Table of mean nearest-neighbour distance and density for crystals of two elements

The values in this table are calculated mean nearest-neighbour distance and density for 11 crystals of two elements, obtained with LDA as implemented in CP2K. Mean atomic masses come from the formulas, not from the calculations.

```
crystal               mean nearest-neighbour distance (Å)  density (g/cm³)  mean atomic mass (u)
NaBi2 (cubic Laves)                                  3.46            7.400                146.98
CaPb (P4/mmm)                                        3.33            7.559                123.64
Bi2Se3 (R3m)                                         2.88            7.832                130.97
Ag2Te (antifluorite)                                 2.84            8.114                114.45
Al4Cu (Immm)                                         2.68            3.920                 34.29
LaZn5 (P6/mmm)                                       2.66            7.622                 77.63
GaIn (Aem2)                                          2.65            6.683                 92.27
ZnSe (rock salt)                                     2.62            6.693                 72.18
Zn3Sb2 (P4_2/nmc)                                    2.59            6.221                 87.93
GaAs (Pa-3)                                          2.41            5.888                 72.32
Si3C (Pm)                                            1.94            2.778                 24.07
```

NaBi2 has the largest mean nearest-neighbour distance, 3.46 Å, while Si3C has the smallest, 1.94 Å. Crystals with a higher mean atomic mass mostly have a larger mean nearest-neighbour distance as well. Zn3Sb2 and Al4Cu go against this tendency. The mean atomic mass of Zn3Sb2 is higher (87.93 u against 34.29 u), yet its mean nearest-neighbour distance is smaller: 2.59 Å against 2.68 Å.